# Computed minimum direct gaps for crystals that contain germanium

Using VASP with TPSS, we computed the minimum direct gaps of 10 crystals that contain germanium, and the table reports the results. Relaxation of the crystal structures had been carried out earlier, with PBEsol. Only the mean atomic mass is not a computed quantity here, as it is determined by the formula.

| crystal | structure | minimum direct gap (eV) | mean atomic mass (u) |
|---|---|---|---|
| Ge3SnTe4 | Cm | 0.2 | 105.88 |
| Ge4SnTe5 | Cm | 0.3 | 104.72 |
| GeSe2 | Fdd2 | 1.7 | 76.86 |
| SiGe3 | P6_3mc | 0.2 | 61.49 |
| Hf3GeO8 | C2 | 4.9 | 61.34 |
| In2Ge2O7 | C2/m | 2.2 | 44.26 |
| GeO2 | Pa-3 | 1.3 | 34.88 |
| TiGeO4 | P2_1/c | 1.7 | 30.75 |
| GeSO3 | P2_1/m | 3.4 | 30.54 |
| SiGeO4 | P2_1 | 4.6 | 27.45 |

A higher mean atomic mass is mostly accompanied by a smaller minimum direct gap in this set, though not in every case. An example that departs from the trend is Hf3GeO8. Its mean atomic mass of 61.34 u lies above the 30.75 u of TiGeO4, yet its minimum direct gap is larger: 4.9 eV against 1.7 eV. A mean minimum direct gap of 3.0 eV is found for the 6 crystals that contain oxygen, compared with 0.6 eV for the rest. Although the mean atomic mass of SiGe3 (61.49 u) is close to that of Hf3GeO8 (61.34 u), their minimum direct gaps differ clearly, at 0.2 eV and 4.9 eV.